**Numerical results for crystals that contain vanadium: density of states near the Fermi level and Fermi velocity**

The following table holds the density of states near the Fermi level and Fermi velocity of 7 crystals that contain vanadium. The values come from calculations in FLEUR MaX-R8.1 with PBEsol+SOC. Structural relaxation was done in advance, with PBEsol. The mean atomic mass requires no calculation. It is fixed by the formula.

```
crystal  structure  DOS within 0.2 eV of the Fermi level (states/eV per atom)  mean Fermi velocity (×10⁵ m/s)  mean atomic mass (u)
TiVGe2      P4/mmm                                                       0.84                             2.4                 61.02
TiVSi2      P4/mmm                                                       0.75                             2.8                 38.74
VMoC2        P-3m1                                                       0.72                             3.1                 42.73
VWC2         P-3m1                                                       0.65                             3.3                 64.70
TaVC2        P-3m1                                                       0.56                             3.4                 63.98
TiVC2       P4/mmm                                                       0.41                             4.5                 30.71
TiVB2       P4/mmm                                                       0.38                             5.9                 30.11
```

The density of states near the Fermi level ranges from 0.38 states/eV per atom for TiVB2 to 0.84 states/eV per atom for TiVGe2. The order by density of states near the Fermi level is the exact reverse of the order by Fermi velocity for every crystal in the table. The series TiVC2 0.41 states/eV per atom, TiVSi2 0.75 states/eV per atom, TiVGe2 0.84 states/eV per atom varies a single element down its group. Each step raises the density of states near the Fermi level.